# Films that contain nitrogen, calculated electron affinity, minimum direct gap and ionisation energy

This table holds calculated electron affinity, minimum direct gap and ionisation energy for 9 films that contain nitrogen. The method is PBE+D3(BJ), and the program is Quantum ESPRESSO. Before these calculations, each structure was relaxed with PBE.

```
crystal             crystal structure                    film  electron affinity (eV)  minimum direct gap (eV)  ionisation energy (eV)
GaInAsN(11-20)                      –  8 Å, As at the surface                    4.56                    0.541                    5.08
CsLaNF(11-20)                     R3m                   7.7 Å                    1.23                    0.726                    1.96
Ge6Sb2N4O3(110)                     –  9 Å, Sb at the surface                    4.38                    0.986                    4.81
ZnGeN2(100)                    Pna2_1                  13.8 Å                    4.45                    1.008                    5.45
Al2Ga2SbP2N(11-20)                  –   8 Å, N at the surface                    3.95                    1.309                    5.24
AlGa2SbPN(010)                      –  7 Å, Sb at the surface                    3.62                    1.500                    5.12
MgSiN2(11-20)                     R3m                   6.2 Å                    3.28                    1.702                    4.96
AlGa2P2N(010)                       –   7 Å, P at the surface                    3.79                    1.818                    5.53
Ge2N2O(110)                         –   9 Å, N at the surface                    5.12                    1.866                    6.81
```

The highest ionisation energy belongs to Ge2N2O(110) (6.81 eV), the lowest to CsLaNF(11-20) (1.96 eV). The ionisation energy is mostly higher where the minimum direct gap is larger. Against this tendency, the minimum direct gap of MgSiN2(11-20) exceeds that of ZnGeN2(100) (1.702 eV against 1.008 eV), while its ionisation energy is lower: 4.96 eV against 5.45 eV.